**Properties of crystals that contain yttrium: formation energy and volume per atom**

The table below gives the formation energy and volume per atom of 9 crystals that contain yttrium, all calculated with TPSS in VASP.

```json
[
  {"crystal": "YGa6", "structure": "Pm-3m", "formation energy (eV/atom)": 0.4490, "volume per atom (Å³)": 28.89},
  {"crystal": "Y6O", "structure": "P-31m", "formation energy (eV/atom)": -0.8368, "volume per atom (Å³)": 27.17},
  {"crystal": "Y4AsPSe3", "structure": "P-6m2", "formation energy (eV/atom)": -1.5040, "volume per atom (Å³)": 27.61},
  {"crystal": "KYS2", "structure": "R-3m", "formation energy (eV/atom)": -1.9902, "volume per atom (Å³)": 26.16},
  {"crystal": "YTiO3", "structure": "cubic perovskite", "formation energy (eV/atom)": -3.0696, "volume per atom (Å³)": 11.63},
  {"crystal": "Y4Ti3SnO14", "structure": "R-3m", "formation energy (eV/atom)": -3.2291, "volume per atom (Å³)": 12.13},
  {"crystal": "YScTa2O8", "structure": "P2", "formation energy (eV/atom)": -3.2434, "volume per atom (Å³)": 12.37},
  {"crystal": "Y2Si2O7", "structure": "C2/m", "formation energy (eV/atom)": -3.3259, "volume per atom (Å³)": 13.22},
  {"crystal": "Y4Hf3SnO14", "structure": "R-3m", "formation energy (eV/atom)": -3.3946, "volume per atom (Å³)": 13.04}
]
```

No crystal in the table exceeds the volume per atom of YGa6, which is 28.89 Å³, and none falls below that of YTiO3, which is 11.63 Å³. There is a general tendency for the formation energy to be higher in crystals with a larger volume per atom. Compared with YTiO3, Y2Si2O7 has the larger volume per atom (13.22 Å³ against 11.63 Å³) and yet the lower formation energy (-3.3259 eV/atom against -3.0696 eV/atom). A mean volume per atom of 14.93 Å³ is found for the 6 crystals that contain oxygen, and one of 27.55 Å³ for the remainder.